The following values of mean nearest-neighbour distance and surface energy were obtained by calculation for 14 films with (11-20) faces. All calculations used SevenNet-l3i5 as implemented in SevenNet.

| crystal | crystal structure | film | mean nearest-neighbour distance (Å) | surface energy (J/m²) |
|---|---|---|---|---|
| CoPtSeO(11-20) | R3m | 9.4 Å | 2.023 | 0.06 |
| NaS(11-20) | P6_3/mmc | 4.5 Å | 2.443 | 0.31 |
| Ga3AsPN(11-20) | P3m1 | 7.5 Å | 2.145 | 0.31 |
| GaTlAsP(11-20) | R3m | 8.3 Å | 2.448 | 0.41 |
| GaIn4As4P(11-20) | R3m | 8.4 Å | 2.574 | 0.45 |
| ZnBeO2(11-20) | P3m1 | 4.5 Å | 1.674 | 0.69 |
| CdGeN2(11-20) | R3m | 5.0 Å | 1.913 | 0.74 |
| LaLuY2O6(11-20) | P3m1 | 7.4 Å | 2.192 | 1.08 |
| HfSe(11-20) | WC type | 3.5 Å | 2.743 | 1.11 |
| CrP(11-20) | NiAs type | 7.6 Å | 2.248 | 1.31 |
| CoIrSi4(11-20) | R-3m | 5.8 Å | 2.335 | 1.35 |
| FePd(11-20) | R-3m | 9.3 Å | 2.520 | 1.44 |
| ZrHfN2(11-20) | P-6m2 | 9.5 Å | 2.187 | 1.97 |
| TaNbC2(11-20) | R-3m | 4.7 Å | 2.181 | 2.85 |

A plot of the mean nearest-neighbour distance against the surface energy for these crystals would show no clear trend. Of all entries, HfSe(11-20) has the largest mean nearest-neighbour distance (2.743 Å) and ZnBeO2(11-20) the smallest (1.674 Å).